**Calculated volume per atom and density for crystals of space group P6_3/mmc**

For 10 crystals of space group P6_3/mmc, the table gives the volume per atom and density as calculated with PET-OMat-S in UPET 0.3.1. Only the formula is needed for the mean atomic mass, so it does not depend on the calculations.

| crystal | volume per atom (Å³) | mean atomic mass (u) | density (g/cm³) |
|---|---|---|---|
| SiSn | 27.9 | 73 | 4.37 |
| RbTaBr3 | 31.6 | 101 | 5.32 |
| MnAlNi | 12.5 | 47 | 6.22 |
| CaCuBi | 25.1 | 104 | 6.89 |
| YN | 17.3 | 51 | 4.95 |
| VC | 9.2 | 31 | 5.66 |
| RbMnBr3 | 33.3 | 76 | 3.80 |
| MnInO3 | 12.2 | 44 | 5.94 |
| KZnAs | 27.4 | 60 | 3.62 |
| ZrRe2 | 17.6 | 155 | 14.58 |

A higher mean atomic mass mostly goes with a larger volume per atom in this table. Against this tendency, ZrRe2 has a higher mean atomic mass than SiSn (155 u against 73 u) and still a smaller volume per atom (17.6 Å³ against 27.9 Å³).